We calculated the mean nearest-neighbour distance, density and formation energy of 7 crystals of three elements with r2SCAN. The calculations were run in VASP. The results are in the table. The mean atomic mass is fixed by the formula. The calculations do not change it.

| crystal | mean nearest-neighbour distance (Å) | mean atomic mass (u) | density (g/cm³) | formation energy (eV/atom) |
|---|---|---|---|---|
| ZrGeO4 (Cmmm) | 1.9412 | 38.0 | 5.646 | -2.7071 |
| MgGeO3 (Cm) | 1.8260 | 29.0 | 4.485 | -2.1628 |
| YAlPd (P-62m) | 2.7694 | 74.1 | 6.183 | -0.9185 |
| Hf5Pt3Si8 (Pm) | 2.5198 | 106.4 | 10.828 | -0.6371 |
| Pt4SiGe3 (I4mm) | 2.4781 | 128.3 | 13.587 | -0.4317 |
| Ta3NbC5 (Cm) | 2.1534 | 77.3 | 10.599 | -0.2494 |
| Si3Sn4Pb (Pmm2) | 2.6174 | 95.8 | 5.380 | 0.1977 |

In the table, the formation energy ranges from -2.7071 eV/atom for ZrGeO4 to 0.1977 eV/atom for Si3Sn4Pb. So Si3Sn4Pb has the highest formation energy and ZrGeO4 the lowest formation energy. Crystals with a higher formation energy mostly have a higher mean atomic mass as well. This is a trend, not a strict rule.

Compare Ta3NbC5 with Hf5Pt3Si8. The formation energy is higher for Ta3NbC5 (-0.2494 eV/atom) than for Hf5Pt3Si8 (-0.6371 eV/atom). But the mean atomic mass of Ta3NbC5 (77.3 u) is lower than that of Hf5Pt3Si8 (106.4 u). The 3 crystals that contain germanium have a mean formation energy of -1.7672 eV/atom. For the rest, the mean is -0.4018 eV/atom.